# Density and mean nearest-neighbour distance for a set of crystals that contain oxygen

The density and mean nearest-neighbour distance given here for 15 crystals that contain oxygen are calculated values, obtained with r2SCAN in the unnamed plane-wave code. The mean atomic mass follows from the composition and is therefore not a calculated result.

```
crystal	density (g/cm³)	mean atomic mass (u)	mean nearest-neighbour distance (Å)
In4CN2O (I-42m)	6.68	64.41	2.17
SrCaZr2O6 (P4/mmm)	4.79	40.61	2.23
SrHf2PbO6 (Pmm2)	8.76	74.78	2.15
InAgO (C2/m)	6.75	79.56	2.16
SrCaTi4Pb2O12 (I4/mmm)	6.44	46.28	2.11
YScAl2O6 (R32)	4.82	28.38	1.93
LiWO3 (R-3c)	7.62	47.76	1.96
K2NbRuO6 (Fm-3m)	5.04	36.82	2.11
ZnGaTlO4 (R3m)	7.83	57.64	1.99
BaAuO2 (C2/m)	8.42	91.57	2.19
HfO (P-62m)	12.98	97.24	2.16
ZrTiPb2O6 (I4mm)	7.94	64.95	2.04
Sr2SnPbO6 (P4/mmm)	6.96	59.71	2.22
MgZnCd2O4 (Pmmm)	6.79	47.31	2.25
TaVO5 (Pm)	5.98	44.56	1.81
```

Values of density extend from 4.79 g/cm³, calculated for SrCaZr2O6, up to 12.98 g/cm³, calculated for HfO. A general tendency is observed for the mean atomic mass and the density to rise together.

One departure is seen for InAgO, whose mean atomic mass of 79.56 u is higher than the 57.64 u of ZnGaTlO4, while its density of 6.75 g/cm³ is lower than the 7.83 g/cm³ of ZnGaTlO4. InAgO has the heavier atoms, yet it is less dense than ZnGaTlO4. The reason is the volume per atom, which is 19.575 Å³ for InAgO and 12.217 Å³ for ZnGaTlO4.